## Films with (10-10) faces compared by mean nearest-neighbour distance, minimum direct gap and electron affinity

The 15 films with (10-10) faces in the table below are compared by their mean nearest-neighbour distance, minimum direct gap and electron affinity. Every entry is a calculated value, obtained with PBE as implemented in VASP.

| crystal | crystal structure | film | mean nearest-neighbour distance (Å) | minimum direct gap (eV) | electron affinity (eV) |
|---|---|---|---|---|---|
| AlN(10-10) | wurtzite | 10.8 Å | 1.848 | 2.7 | 3.02 |
| MgTe(10-10) | P6_3mc | 4.0 Å | 2.734 | 2.8 | 3.03 |
| GaInS3(10-10) | R32 | 3.7 Å | 2.385 | 1.8 | 4.51 |
| ZnO(10-10) | wurtzite | 8.5 Å | 1.929 | 1.0 | 4.78 |
| MgCd2Se3(10-10) | P6_3mc | 7.5 Å | 2.579 | 1.6 | 4.21 |
| Mg3Te2S(10-10) | – | 12 Å, S at the surface | 2.605 | 2.4 | 3.38 |
| AlIn5N6(10-10) | P31m | 5.3 Å | 2.031 | 0.3 | 4.71 |
| ZnSe(10-10) | wurtzite | 14.0 Å | 2.441 | 1.5 | 4.16 |
| MgO(10-10) | P6_3/mmc | 12.2 Å | 2.008 | 3.0 | 2.21 |
| CdSe(10-10) | wurtzite | 15.2 Å | 2.645 | 1.0 | 4.70 |
| HgTe(10-10) | P3_121 | 5.5 Å | 2.895 | 0.4 | 4.13 |
| NaInO2(10-10) | R-3m | 5.7 Å | 2.143 | 0.7 | 5.05 |
| LiCl(10-10) | – | 14 Å, Cl at the surface | 2.333 | 5.8 | 1.70 |
| AlInO3(10-10) | P6_3/mmc | 5.7 Å | 1.909 | 1.4 | 4.56 |
| CdSn2Te3(10-10) | P-3m1 | 7.8 Å | 2.934 | 0.7 | 4.09 |

The largest mean nearest-neighbour distance in the table belongs to CdSn2Te3(10-10) (2.934 Å), the smallest to AlN(10-10) (1.848 Å). Knowing the minimum direct gap of one of these crystals says little about its mean nearest-neighbour distance.